Crystals that contain oxygen and their calculated band gap, mean nearest-neighbour distance and density

We consider 10 crystals that contain oxygen. Their band gap, mean nearest-neighbour distance and density, given in the table, are results of r2SCAN+D3(BJ) calculations carried out in GPAW 26.7.0. The mean atomic mass in the table is not a result of the calculations. It follows directly from the chemical formula.

```
crystal            band gap (eV)  mean nearest-neighbour distance (Å)  mean atomic mass (u)  density (g/cm³)
MnC2O6 (P2_1/c)             2.19                                 1.35                  19.4              2.4
SiO2 (Fd-3m)                6.05                                 1.61                  20.0              1.9
ZnBe3O4 (I-42m)             5.18                                 1.70                  19.6              4.1
ZnAl2GeO6 (P-6m2)           0.00                                 1.85                  28.8              4.6
ZnO (P4_2/mnm)              1.23                                 1.93                  40.7              5.5
ZnO (wurtzite)              1.26                                 1.96                  40.7              5.8
MgSnO2 (P4mm)               1.83                                 2.04                  43.8              4.2
CdCu2SnO4 (I4mm)            0.00                                 2.04                  52.8              7.1
HgO (P3_121)                1.45                                 2.06                 108.3             11.2
Ba3MgO (Pm-3m)              0.00                                 3.03                  90.5              4.3
```

Of the crystals in the table, HgO has the highest density, at 11.2 g/cm³, and SiO2 the lowest, at 1.9 g/cm³. A higher mean atomic mass is generally accompanied by a higher density in this table. One exception is Ba3MgO. Its mean atomic mass of 90.5 u exceeds the 40.7 u of ZnO (wurtzite), while its density, at 4.3 g/cm³, is lower than that of ZnO (wurtzite), at 5.8 g/cm³. The lower density of Ba3MgO compared with ZnO (wurtzite), despite its heavier atoms, is explained entirely by the space the atoms occupy. For Ba3MgO the volume per atom is 34.9 Å³, and for ZnO (wurtzite) it is 11.7 Å³.